# Films that contain cobalt: work function and density of states near the Fermi level

This table brings together 17 films that contain cobalt and reports their work function and density of states near the Fermi level, which we compute with LDA in VASP. A prior relaxation with PBEsol supplies the crystal structures for these calculations.

```
crystal	crystal structure	film	work function (eV)	DOS within 0.2 eV of the Fermi level (states/eV per atom)
AlCo(110)	CsCl type	12.0 Å	5.1	0.53
Al3CoCu(11-20)	P3m1	6.1 Å	4.9	0.55
CoPdO2(11-20)	R-3m	8.4 Å	5.0	0.56
Ca5Co6Pd4Si10(100)	–	10 Å, Pd at the surface	4.3	0.63
CoB(001)	Pnma	7.8 Å	5.4	0.75
CoPtSiGe(110)	P4mm	4.6 Å	5.2	0.85
TiAlCo2(110)	P4/mmm	4.1 Å	4.7	0.85
Co3TeSe3(001)	–	11 Å, Te at the surface	4.8	0.88
Al2Co(11-20)	CdI2 type	6.9 Å	4.3	0.91
HfCo2Si2(100)	I4/mmm	7.4 Å	4.8	0.99
Fe2CoNi(110)	P4/mmm	6.1 Å	5.2	1.05
Co3Si2(11-20)	P-6m2	7.5 Å	5.2	1.08
Fe4Co(001)	I4/mmm	21.1 Å	4.4	1.11
CoCu(11-20)	R-3m	8.6 Å	4.8	1.12
CrCo2Si(110)	Heusler	7.9 Å	5.0	1.17
Co2B(101)	I4/mcm	6.4 Å	5.1	1.30
TaCo3(111)	Cu3Au type	10.4 Å	5.2	1.45
```

In this set, the density of states near the Fermi level does not follow the work function in any recognizable way. AlCo(110) has the lowest density of states near the Fermi level of the set and TaCo3(111) the highest, with 0.53 states/eV per atom and 1.45 states/eV per atom.